Band gaps for a set of crystals that contain arsenic

This table gives calculated values of band gaps for 8 crystals that contain arsenic. The calculations were done with HSE06 in VASP. The crystal structures used here had already been relaxed with r2SCAN, which is a different method. The mean atomic mass is fixed by the formula alone, so it does not depend on the calculations.

```
crystal     structure  mean atomic mass (u)  band gap (eV)
KZn4As3        P4/mmm                  65.7            0.8
TaZn2SbAs4       Pmm2                  91.6            0.0
B2AsP              Cm                  31.9            1.7
Al2InAsP2        P3m1                  50.9            2.1
La2AsN         P4/nmm                  91.7            0.3
Al2BAsP2         P3m1                  33.6            1.4
GaInAsP          Pmm2                  72.6            1.1
Pd3PtAs8          R-3                  92.8            0.0
```

There is a tendency here: the higher the mean atomic mass, the smaller the band gap. It does not hold for every pair. Compare Al2InAsP2 with B2AsP. Although Al2InAsP2 has the higher mean atomic mass of the two (50.9 u and 31.9 u), its band gap of 2.1 eV is larger than the 1.7 eV of B2AsP. Splitting the table in two is useful here: the 4 crystals that contain phosphorus average 1.6 eV in band gap, and the others average 0.3 eV. These results do not show whether each crystal can be made in practice, and some of them are known only on paper.